Defect formation energy and density of states near the Fermi level of point defects in crystals that contain osmium

6 point defects in crystals that contain osmium with their defect formation energy and density of states near the Fermi level, calculated with PBE in Quantum ESPRESSO.

| crystal | crystal structure | defect | defect formation energy (eV) | DOS within 0.4 eV of the Fermi level (states/eV per atom) |
|---|---|---|---|---|
| MgHfOs2C4 | P4mm | Hf-on-Mg antisite, cell of 32 atoms | -3.0 | 0.4 |
| Nb3Os | Pm-3n | Os-on-Nb antisite, cell of 32 atoms | 1.3 | 0.7 |
| Zr2CuOs | P4/mmm | Zr-on-Cu antisite, cell of 32 atoms | 1.5 | 0.8 |
| ZrOs2 | P6_3/mmc | Zr-on-Os antisite (6-fold site), cell of 36 atoms | 1.9 | 1.0 |
| PtOsO4 | Cmmm | O interstitial, cell of 25 atoms | 2.5 | 0.5 |
| Li2PtOsO6 | R-3 | Li vacancy, cell of 39 atoms | 3.3 | 0.4 |

Defect formation energy shows no clear dependence on density of states near the Fermi level among these crystals.

Defect energies are for neutral defects, with atoms exchanged with the pure elements.